# Defect formation energy and maximum atomic spin moment across point defects in crystals that contain iron

Calculated defect formation energy and maximum atomic spin moment for 7 point defects in crystals that contain iron. Method: LDA. Code: VASP 6.6.1.

| crystal | crystal structure | defect | defect formation energy (eV) | max. spin moment of an atom (μB) |
|---|---|---|---|---|
| Li3FeF6 | P-31m | Li vacancy (site 1 of 2), cell of 29 atoms | 5.29 | 3.794 |
| Na2FeCoF6 | C2/m | F vacancy (next to 2 Co), cell of 29 atoms | 4.42 | 3.725 |
| FeNi3 | Cu3Au type | Ni vacancy, cell of 31 atoms | 1.85 | 2.750 |
| Fe3Co2Ni | P4/mmm | Co vacancy, cell of 23 atoms | 1.56 | 2.582 |
| Sr2FeCoO6 | Fm-3m | Co-on-Fe antisite, cell of 40 atoms | 1.43 | 2.525 |
| MnFe | CsCl type | Fe-on-Mn antisite, cell of 32 atoms | 0.04 | 1.936 |
| Fe2Co3Ni3 | P-4m2 | H interstitial, cell of 33 atoms | -0.21 | 2.525 |

Sorting by defect formation energy roughly sorts by maximum atomic spin moment too. A higher defect formation energy mostly goes with a larger maximum atomic spin moment. The Fe-on-Mn antisite in MnFe is an exception with respect to the H interstitial in Fe2Co3Ni3. Its defect formation energy is higher (0.04 eV against -0.21 eV), but its maximum atomic spin moment is smaller (1.936 μB against 2.525 μB). The defect formation energy of the Li vacancy in Li3FeF6 is the highest here, 5.29 eV. That of the H interstitial in Fe2Co3Ni3 is the lowest, -0.21 eV. Only neutral defects are considered. Atoms are exchanged with the pure elements.